GPAW 26.7.0 calculations with HSE06@PBE provided the minimum direct gap and ionisation energy of the 12 films with (110) faces in the table. The crystal structures were relaxed beforehand with PBEsol, a different method from the one used for these values.

```
crystal      crystal structure    film  minimum direct gap (eV)  ionisation energy (eV)
GeSnO4(110)             I4_1md   9.2 Å                      3.4                     9.4
BeO(110)              P4_2/mnm  14.7 Å                      7.2                     8.5
SnO2(110)             I4_1/amd   7.1 Å                      3.2                     8.1
Ta2O5(110)                Cmmm  11.1 Å                      4.8                     7.7
LiCl(110)            rock salt  12.6 Å                      6.4                     7.7
GaN(110)           zinc blende  11.1 Å                      2.8                     6.6
AlP(110)           zinc blende   3.9 Å                      3.2                     6.5
MgO(110)             rock salt  14.9 Å                      3.7                     6.0
Ga2AsP(110)              I-42d  13.7 Å                      1.9                     5.5
BAs(110)           zinc blende  16.9 Å                      2.3                     5.4
GaAs(110)          zinc blende  12.1 Å                      1.6                     5.3
LiAgTe(110)       half-Heusler   4.6 Å                      2.3                     4.9
```

Of the crystals listed, BeO(110) has the largest minimum direct gap (7.2 eV) and GaAs(110) the smallest (1.6 eV). In general, the minimum direct gap is larger where the ionisation energy is higher.

GeSnO4(110) and LiCl(110) are one exception. GeSnO4(110) has the higher ionisation energy of the two, 9.4 eV compared with 7.7 eV, while its minimum direct gap, 3.4 eV, is smaller than that of LiCl(110), 6.4 eV. The 3 crystals that contain arsenic have a mean minimum direct gap of 1.9 eV, the others a mean of 4.1 eV.